Comparing volume per atom and minimum direct gap among crystals of two elements

In this example we consider 10 crystals of two elements. For each of them the volume per atom and minimum direct gap were calculated at the PBE level using GPAW, and the results are collected in the following table.

```
crystal           volume per atom (Å³)  minimum direct gap (eV)
CO2 (Cc)                         8.105                      7.3
NaCl (CsCl type)                21.523                      4.5
HfS2 (I-42d)                    32.513                      2.6
AgI (rock salt)                 29.297                      2.3
Na2S (Pnma)                     21.702                      2.2
CsI3 (Pnma)                     53.528                      1.9
Cr2O3 (R-3c)                     9.748                      1.6
Si3Ge (Pm)                      21.274                      0.7
SiGe2 (Pmn2_1)                  22.670                      0.6
V2S5 (Pmmn)                     28.396                      0.6
```

In this table, minimum direct gap and volume per atom show no clear relation to each other. Among these crystals, the volume per atom is largest for CsI3 and smallest for CO2, with values of 53.528 Å³ and 8.105 Å³ respectively. Because PBE usually gives slightly larger volumes than are measured, the densities it gives are slightly too low.